For 6 films that contain tin, the table gives the work function, mean nearest-neighbour distance, density of states near the Fermi level and surface energy as calculated with r2SCAN+SOC in the unnamed code.

```
crystal        crystal structure    film  work function (eV)  mean nearest-neighbour distance (Å)  DOS within 0.2 eV of the Fermi level (states/eV per atom)  surface energy (J/m²)
Ti3Sn(10-11)            P6_3/mmc   3.4 Å                 3.8                               2.6448                                                      1.476                   1.94
TaSn2(101)                I4/mcm  10.8 Å                 4.4                               2.8164                                                      0.507                   1.06
RuSn2(100)                I4/mcm  15.9 Å                 4.4                               2.7121                                                      0.682                   1.14
Cu3Sn(001)                  Pmmn   9.6 Å                 4.4                               2.5711                                                      0.360                   0.87
Cu2SnTe3(010)               Imm2  19.3 Å                 4.5                               2.5872                                                      0.084                   0.30
CaRu4Sn6(001)              I-42m   9.8 Å                 4.7                               2.6692                                                      0.723                   1.47
```

At the top of the range of density of states near the Fermi level is Ti3Sn(10-11) with 1.476 states/eV per atom. At the bottom is Cu2SnTe3(010) with 0.084 states/eV per atom. Every crystal holds the same place in the ranking by density of states near the Fermi level as in the ranking by surface energy.